**Values of ionisation energy, surface energy and minimum direct gap in a set of films that contain sodium**

We calculated the ionisation energy, surface energy and minimum direct gap of 11 films that contain sodium with r2SCAN, using VASP, and list them in the following table.

<table>
<tr><th>crystal</th><th>crystal structure</th><th>film</th><th>ionisation energy (eV)</th><th>surface energy (J/m²)</th><th>minimum direct gap (eV)</th></tr>
<tr><td>NaBiS2(11-20)</td><td>R-3m</td><td>16.3 Å</td><td>4.99</td><td>0.488</td><td>1.954</td></tr>
<tr><td>NaLuS2(11-20)</td><td>R-3m</td><td>3.9 Å</td><td>6.00</td><td>0.756</td><td>3.561</td></tr>
<tr><td>NaBF4(100)</td><td>Cmcm</td><td>6.8 Å</td><td>9.93</td><td>0.158</td><td>9.031</td></tr>
<tr><td>NaYS2(11-20)</td><td>R-3m</td><td>3.9 Å</td><td>5.85</td><td>0.766</td><td>3.587</td></tr>
<tr><td>NaBrO3(001)</td><td>P2_13</td><td>6.7 Å</td><td>7.04</td><td>0.233</td><td>5.011</td></tr>
<tr><td>NaS(11-20)</td><td>P6_3/mmc</td><td>8.9 Å</td><td>4.19</td><td>0.460</td><td>1.799</td></tr>
<tr><td>Na5LiC6(010)</td><td>Imm2</td><td>18.2 Å</td><td>4.90</td><td>0.458</td><td>3.646</td></tr>
<tr><td>NaAlSi(100)</td><td>P4/nmm</td><td>8.2 Å</td><td>3.42</td><td>0.704</td><td>0.343</td></tr>
<tr><td>NaH(110)</td><td>rock salt</td><td>11.9 Å</td><td>4.31</td><td>0.533</td><td>4.162</td></tr>
<tr><td>KNa2AsO4(100)</td><td>I-42m</td><td>8.6 Å</td><td>6.56</td><td>0.637</td><td>3.868</td></tr>
<tr><td>Na2SeO4(010)</td><td>Fddd</td><td>10.4 Å</td><td>7.51</td><td>0.427</td><td>4.097</td></tr>
</table>

NaAlSi(100) sits at the bottom of the minimum direct gap range with 0.343 eV, and NaBF4(100) at the top with 9.031 eV. Crystals with a larger minimum direct gap tend to have a higher ionisation energy as well. Exceptions exist. One is NaH(110), whose minimum direct gap of 4.162 eV is larger than the 3.561 eV of NaLuS2(11-20), while its ionisation energy of 4.31 eV is lower than the 6.00 eV of NaLuS2(11-20). For NaH(110) and Na2SeO4(010), the minimum direct gap is almost the same, 4.162 eV and 4.097 eV, whereas the ionisation energy is clearly different, 4.31 eV and 7.51 eV.